This page collects the calculated ionisation energy and minimum direct gap of 9 films that contain selenium, obtained with PBEsol in SIESTA. Structures come from an earlier relaxation with PBE.

```
crystal	crystal structure	film	ionisation energy (eV)	minimum direct gap (eV)
La4Se3N2(100)	Pnnm	14.4 Å	3.1	0.7
Ge2SnTe2Se(11-20)	P3m1	6.3 Å	4.9	0.9
Ag2Se(001)	P2_12_12_1	3.8 Å	4.7	1.0
Ge4Se5S3(100)	C2	10.2 Å	5.6	1.3
Pb3Se2S(11-20)	P-3m1	8.7 Å	4.7	1.3
SnPb4Se3S2(11-20)	R-3m	4.3 Å	4.6	1.5
Zn4CdSe5(100)	I-4m2	8.2 Å	5.8	1.8
MgZn4Te4Se(100)	Imm2	8.7 Å	5.4	1.9
Mg4TeSe3(11-20)	R3m	4.3 Å	6.1	3.2
```

Mg4TeSe3(11-20) has the largest minimum direct gap in the table, 3.2 eV, and La4Se3N2(100) the smallest minimum direct gap, 0.7 eV. Minimum direct gap and ionisation energy mostly rise together: a larger minimum direct gap usually means a higher ionisation energy. One exception is SnPb4Se3S2(11-20) compared with Ge2SnTe2Se(11-20): a larger minimum direct gap (1.5 eV against 0.9 eV), but a lower ionisation energy (4.6 eV against 4.9 eV). Mean minimum direct gap: 2.0 eV for the 3 crystals that contain tellurium, 1.3 eV for the others.